Shear modulus and lattice parameter b of crystals of space group F222

All values in the table are calculated results: the shear modulus and lattice parameter b of 9 crystals of space group F222, obtained with PET-OMAD-S in UPET.

```
crystal     shear modulus (GPa)   b (Å)
ScNbGe4                      76  8.6907
ZrTiSi2Ge2                   85  8.5610
HfTiSi2Ge2                   86  8.5273
TiNbSi2Ge2                  105  8.4396
TiTaSi2Ge2                  107  8.4354
HfNbSi4                     106  8.4001
TaNbSi4                     121  8.3185
TiVSi2Ge2                   108  8.2477
TiVSi4                      115  8.0492
```

Of all the crystals in the table, TaNbSi4 has the highest shear modulus (121 GPa) and ScNbGe4 the lowest (76 GPa). Most of the time, the crystals whose shear modulus is higher are the ones whose lattice parameter b is smaller. This does not hold for TiTaSi2Ge2 and HfNbSi4, though: the shear modulus of TiTaSi2Ge2 is higher (107 GPa compared with 106 GPa), yet its lattice parameter b is larger than that of HfNbSi4 (8.4354 Å compared with 8.4001 Å). Along TiVSi2Ge2 108 GPa, TiNbSi2Ge2 105 GPa, TiTaSi2Ge2 107 GPa, where one element moves down its group of the periodic table, the shear modulus changes direction rather than rising or falling throughout.

Calculations like these do not tell us whether all of these crystals can actually be made, and some of them exist only on paper.